We ran PBE calculations in SIESTA for 9 crystals that contain lithium. The table shows the resulting volume per atom, basal-plane Drude plasma energy and density.

| crystal | volume per atom (Å³) | basal-plane Drude plasma energy (eV) | density (g/cm³) |
|---|---|---|---|
| LiIr (WC type) | 13.39 | 8.687 | 12.353 |
| LiAg (WC type) | 16.68 | 7.678 | 5.714 |
| LiAg (R-3m) | 16.37 | 8.148 | 5.824 |
| Li3In2 (R-3m) | 19.41 | 5.702 | 4.286 |
| LiPd (WC type) | 14.08 | 6.964 | 6.684 |
| LiPt (WC type) | 13.94 | 8.045 | 12.036 |
| LiTiS2 (P-3m1) | 16.08 | 4.332 | 3.070 |
| LiTi2 (I4/mmm) | 18.28 | 3.299 | 3.108 |
| LiAg (I4_1/amd) | 16.36 | 6.155 | 5.828 |

Of all crystals in the table, LiIr has the highest basal-plane Drude plasma energy (8.687 eV). LiTi2 has the lowest basal-plane Drude plasma energy (3.299 eV). Compare the density and basal-plane Drude plasma energy columns. Mostly, where the density is higher, the basal-plane Drude plasma energy is higher too. The trend is not strict. For LiPd the density is 6.684 g/cm³, for LiAg (R-3m) it is 5.824 g/cm³. So LiPd has the higher density. But the basal-plane Drude plasma energy of LiPd (6.964 eV) is lower than that of LiAg (R-3m) (8.148 eV). PBE usually gives volumes slightly larger than measured. Densities then come out slightly too low.